The table below covers 10 crystals of space group I4_1/a that contain oxygen and gives the lattice parameter a and density of each. r2SCAN+rVV10 calculations in the unnamed plane-wave code supply every value.

| crystal | a (Å) | density (g/cm³) |
|---|---|---|
| ZnSeO4 | 4.469 | 5.058 |
| ZrSiO4 | 4.732 | 5.179 |
| ZnMoO4 | 4.794 | 5.704 |
| ZnWO4 | 4.813 | 7.965 |
| HfGeO4 | 4.845 | 8.506 |
| YVO4 | 5.014 | 4.827 |
| SrMoO4 | 5.384 | 4.768 |
| MoPbO4 | 5.428 | 6.918 |
| WPbO4 | 5.454 | 8.521 |
| BaMoO4 | 5.587 | 5.000 |

BaMoO4 has the largest lattice parameter a in the table, at 5.587 Å, and ZnSeO4 has the smallest, at 4.469 Å. Across these crystals, the lattice parameter a and the density do not relate in any obvious pattern. Averaged over the 3 crystals that contain zinc, the lattice parameter a comes to 4.692 Å. The other crystals give a mean of 5.206 Å.